## Work function and surface energy across films with (110) faces

This table covers 8 films with (110) faces. Their work function and surface energy were calculated in SIESTA 5.4.2 at the LDA level.

| crystal | crystal structure | film | work function (eV) | surface energy (J/m²) |
|---|---|---|---|---|
| AlPt(110) | CsCl type | 8.7 Å | 4.78 | 1.4 |
| Cu(110) | fcc | 8.8 Å | 4.58 | 2.5 |
| Li2InPd(110) | F-43m | 4.5 Å | 3.57 | 1.0 |
| MnGa(110) | P4/mmm | 9.4 Å | 4.52 | 2.0 |
| AlCo(110) | CsCl type | 11.9 Å | 4.91 | 2.7 |
| FeSi2(110) | fluorite | 5.7 Å | 4.87 | 2.0 |
| CdS(110) | rock salt | 13.4 Å | 5.04 | 0.9 |
| Al2PtRh(110) | P4/mmm | 8.8 Å | 4.81 | 1.6 |

Here the work function does not follow the surface energy in any obvious way. In this set, the work function is largest for CdS(110) (5.04 eV) and smallest for Li2InPd(110) (3.57 eV).